Using PBEsol as implemented in SIESTA 5.4.2, the mean nearest-neighbour distance, formation energy and density were computed for 14 crystals of four elements. The table summarizes these values. The mean atomic mass is derived from the composition given by the formula, not from any calculation. Calculations of this kind do not show whether all of these crystals can be made, and some of them exist only on paper.

| crystal | mean nearest-neighbour distance (Å) | formation energy (eV/atom) | density (g/cm³) | mean atomic mass (u) |
|---|---|---|---|---|
| LiAlSn2O6 (P4/mmm) | 2.148 | −1.3722 | 4.798 | 36.73 |
| BaNa4S2Cl2 (P4/mmm) | 2.774 | −1.5697 | 2.277 | 40.48 |
| SrTi2PbO6 (Amm2) | 2.042 | −3.0378 | 6.732 | 48.65 |
| BaSrRu2O6 (Pmma) | 2.101 | −1.9500 | 7.050 | 52.31 |
| NbCo2NiSi2 (Pmn2_1) | 2.332 | −0.5897 | 7.487 | 54.27 |
| NbWMo2Si8 (I-4m2) | 2.624 | −0.5528 | 7.042 | 57.78 |
| Zr4HfC2N3 (R-3m) | 2.281 | −1.7504 | 8.314 | 60.94 |
| NiAgPI (R3m) | 2.410 | 0.0330 | 6.785 | 81.11 |
| Li4AlAu2Pb (R3m) | 2.672 | −0.4555 | 8.286 | 81.99 |
| Hf2SnPb3O9 (Cm) | 2.124 | −2.3611 | 9.757 | 82.75 |
| YNb2V4Sn6 (C222) | 2.828 | −0.2814 | 7.916 | 91.60 |
| Zr2HfWBr12 (R-3m) | 2.551 | −1.0888 | 4.507 | 93.98 |
| HfWSiC (R3m) | 2.282 | −0.3834 | 11.899 | 100.61 |
| SnPb2TeSe2 (Imm2) | 3.053 | −0.4800 | 7.551 | 136.44 |

The values of mean nearest-neighbour distance span the interval between SrTi2PbO6, at 2.042 Å, and SnPb2TeSe2, at 3.053 Å. A higher formation energy usually goes together with a larger mean nearest-neighbour distance in this table. Not every pair follows this rule. With −0.3834 eV/atom against −1.5697 eV/atom, HfWSiC has a higher formation energy than BaNa4S2Cl2, but its mean nearest-neighbour distance is smaller: 2.282 Å compared with 2.774 Å. The same kind of departure appears when NiAgPI is compared with SnPb2TeSe2. At 0.0330 eV/atom, the formation energy of NiAgPI is higher than that of SnPb2TeSe2, which is −0.4800 eV/atom, but the mean nearest-neighbour distance of NiAgPI, at 2.410 Å, is smaller than the value of 3.053 Å for SnPb2TeSe2.